We ran HSE06 calculations in VASP 6.6.1 for 17 point defects in crystals that contain phosphorus, and the table gives their maximum atomic spin moment and gap between filled and empty levels. Structural relaxation was done beforehand, with PBEsol.

| crystal | crystal structure | defect | max. spin moment of an atom (μB) | gap between filled and empty levels (eV) |
|---|---|---|---|---|
| Al2InAsP2 | P3m1 | Si-doped, cell of 54 atoms | 0.089 | 0.00 |
| Cd2SbPS6 | – | Sb-on-Cd antisite, sheet, cell of 30 atoms | 0.055 | 0.00 |
| Li3P | P6_3/mmc | Zn-doped, +2% biaxial strain in the (0001) plane, cell of 72 atoms | 0.050 | 0.00 |
| Al4SbP3 | R3m | Ge-doped, cell of 32 atoms | 0.130 | 0.00 |
| Ga3In2As4P | R3m | As-on-In antisite (next to 1 As and 3 P), cell of 30 atoms | 0.001 | 0.34 |
| Al4Ga3As6P | R3m | As-on-Al antisite (site 1 of 4), cell of 42 atoms | 0.000 | 0.35 |
| Al4As3P | Pmm2 | Al-on-P antisite, −2.4% biaxial strain in the (001) plane, cell of 32 atoms | 0.000 | 0.40 |
| Al3SbAsP | Cm | Sb vacancy, cell of 35 atoms | 0.121 | 0.40 |
| NbPS4 | I-4 | Mo-doped, cell of 48 atoms | 0.798 | 0.56 |
| GaBAsP | R3m | P vacancy, −1.2% biaxial strain in the (0001) plane, cell of 27 atoms | 0.295 | 0.59 |
| Al3Ga2InP6 | Cm | Ga vacancy (site 2 of 2), cell of 23 atoms | 0.210 | 0.62 |
| K4ZnP2 | R-3m | Si-doped, cell of 28 atoms | 0.188 | 0.77 |
| Al4AsP3 | Cm | As vacancy, cell of 31 atoms | 0.057 | 0.80 |
| TiP2S6 | Fdd2 | Ti interstitial, cell of 37 atoms | 1.065 | 0.82 |
| ScAlP2 | P3m1 | 5.56% Si | 0.208 | 0.96 |
| MnGeP2Se6 | – | Se vacancy, sheet, cell of 29 atoms | 4.428 | 1.71 |
| CaFeP2O7 | P-1 | O vacancy (site 7 of 7), cell of 43 atoms | 3.746 | 3.36 |

Crystals with a larger gap between filled and empty levels mostly have a larger maximum atomic spin moment as well. The tendency does not hold for the Al-on-P antisite in Al4As3P and Si-doped Al2InAsP2. The gap between filled and empty levels of the Al-on-P antisite in Al4As3P is larger, at 0.40 eV against 0.00 eV, but its maximum atomic spin moment is smaller: 0.000 μB against 0.089 μB. We find a further exception in the As vacancy in Al4AsP3 and Mo-doped NbPS4. Here the As vacancy in Al4AsP3 has the larger gap between filled and empty levels, 0.80 eV versus 0.56 eV, while its maximum atomic spin moment of 0.057 μB is smaller than the value of 0.798 μB for Mo-doped NbPS4.